# Table of mean nearest-neighbour distance, Debye temperature and Poisson's ratio for crystals of space group Im-3m

Here we look at 11 crystals of space group Im-3m. Their mean nearest-neighbour distance, Debye temperature and Poisson's ratio were calculated in UPET 0.3.1 with PET-OMat-S, and the table below shows the results.

```json
[
  {"crystal": "Cs4CdPb3Br12", "mean nearest-neighbour distance (Å)": 3.16, "elastic Debye temperature (K)": 128.30, "Poisson's ratio": 0.326},
  {"crystal": "Sc4Al3Ru", "mean nearest-neighbour distance (Å)": 2.88, "elastic Debye temperature (K)": 472.25, "Poisson's ratio": 0.242},
  {"crystal": "Al12Cu3Pt", "mean nearest-neighbour distance (Å)": 2.75, "elastic Debye temperature (K)": 279.01, "Poisson's ratio": 0.410},
  {"crystal": "Hf4Pt7Ge6", "mean nearest-neighbour distance (Å)": 2.68, "elastic Debye temperature (K)": 133.38, "Poisson's ratio": 0.455},
  {"crystal": "Al3Ni4Sn", "mean nearest-neighbour distance (Å)": 2.56, "elastic Debye temperature (K)": 409.81, "Poisson's ratio": 0.328},
  {"crystal": "Pd3Sn7", "mean nearest-neighbour distance (Å)": 2.86, "elastic Debye temperature (K)": 123.30, "Poisson's ratio": 0.441},
  {"crystal": "Zn4Ni", "mean nearest-neighbour distance (Å)": 2.40, "elastic Debye temperature (K)": 309.22, "Poisson's ratio": 0.277},
  {"crystal": "Al12CuPt3", "mean nearest-neighbour distance (Å)": 2.76, "elastic Debye temperature (K)": 263.27, "Poisson's ratio": 0.408},
  {"crystal": "AgSe3", "mean nearest-neighbour distance (Å)": 2.78, "elastic Debye temperature (K)": 188.17, "Poisson's ratio": 0.396},
  {"crystal": "Al4Co3Rh", "mean nearest-neighbour distance (Å)": 2.51, "elastic Debye temperature (K)": 537.05, "Poisson's ratio": 0.278},
  {"crystal": "La4AlFe3O12", "mean nearest-neighbour distance (Å)": 2.10, "elastic Debye temperature (K)": 540.74, "Poisson's ratio": 0.069}
]
```

Crystals with a higher Poisson's ratio tend to have a lower Debye temperature. Not every pair follows the trend. Compare Al12Cu3Pt and Cs4CdPb3Br12: the Poisson's ratio is 0.410 for Al12Cu3Pt and 0.326 for Cs4CdPb3Br12, while the Debye temperature is 279.01 K and 128.30 K, so here the Debye temperature is higher for the crystal whose Poisson's ratio is higher.